Results for point defects in crystals that contain nitrogen: maximum gap near the Fermi level and change in volume per atom

Calculated quantities: maximum gap near the Fermi level and change in volume per atom. Set: 14 point defects in crystals that contain nitrogen. Method: PBEsol. Program: Quantum ESPRESSO.

```
crystal     crystal structure                      defect  max. gap near the Fermi level (eV)  change in volume (%)
Si3N4                    P31c  Sb-doped, cell of 28 atoms                                 1.6                 4.780
Y2AlGaN4                 P2/m  Pb-doped, cell of 32 atoms                                 1.1                 2.655
Y3Sc3InN7                 R3m  Pb-doped, cell of 42 atoms                                 0.6                 1.575
Sc3AlIn2N6                 Cm                     16.7% O                                 1.2                 0.254
AlGa5N6                  P3m1                    6.67% Si                                 1.8                 0.080
Y2Sc5InN8                C222                      20% Ti                                 0.3                −2.470
Ge3N4                  P6_3/m                     12.5% O                                 1.0                 3.280
Si5GeN8                   I-4                     12.5% S                                 0.9                 9.199
Al2GaN3                Cmc2_1  Pb-doped, cell of 24 atoms                                 1.7                 4.947
B2PN                    P-4m2                       25% S                                 0.3                −0.521
GaN               zinc blende  Ge-doped, cell of 32 atoms                                 1.6                 1.021
P3N5                     Imm2   O-doped, cell of 32 atoms                                 2.3                 0.470
Ga3InN4                Pmn2_1                    16.7% Sn                                 0.4                 5.405
Sr6GaN5              P6_3/mcm  Ba-doped, cell of 24 atoms                                 0.3                 1.565
```

The largest change in volume per atom in the table belongs to Si5GeN8 with 12.5% S (9.199 %), the smallest to Y2Sc5InN8 with 20% Ti (−2.470 %). Maximum gap near the Fermi level and change in volume per atom do not follow each other in any evident way here. Averaged over the 3 crystals that contain scandium, the change in volume per atom is −0.214 %. Averaged over the rest, it is 2.989 %.